# Crystals of space group Amm2 and their bulk modulus, volume per atom and maximum zone-centre phonon frequency without LO shift

Here are 13 crystals of space group Amm2, and for each one we've got the bulk modulus, volume per atom and maximum zone-centre phonon frequency without LO shift, computed with PBE using the unnamed plane-wave code.

| crystal | bulk modulus (GPa) | volume per atom (Å³) | max. phonon at Γ, no LO shift (cm⁻¹) |
|---|---|---|---|
| Al4SbAsP2 | 68 | 23.6 | 401.1 |
| Zr3TiN2 | 179 | 15.2 | 540.4 |
| Si5Sn | 75 | 22.6 | 485.2 |
| Ta6CN5 | 300 | 11.6 | 752.3 |
| CdHg3SeS3 | 49 | 27.6 | 260.4 |
| ZnBe3O4 | 168 | 8.6 | 885.1 |
| ScNb2VB4 | 218 | 11.2 | 774.0 |
| In4SbAs2P | 47 | 30.4 | 275.1 |
| VW2N3 | 355 | 9.8 | 600.5 |
| Ga4SbAs2P | 58 | 24.5 | 316.7 |
| In4SbAsP2 | 49 | 29.6 | 283.4 |
| Ga4SbAsP2 | 62 | 23.7 | 329.4 |
| AlIn3Sb2P2 | 49 | 29.6 | 338.5 |

Volume per atom and maximum zone-centre phonon frequency without LO shift mostly pull in opposite directions in this table. It doesn't hold for AlIn3Sb2P2 compared with Ga4SbAs2P. Its volume per atom is larger (29.6 Å³ against 24.5 Å³), yet its maximum zone-centre phonon frequency without LO shift, at 338.5 cm⁻¹, is higher than that of Ga4SbAs2P, at 316.7 cm⁻¹. ZnBe3O4 has the highest maximum zone-centre phonon frequency without LO shift here, 885.1 cm⁻¹. At the other end is CdHg3SeS3, with 260.4 cm⁻¹.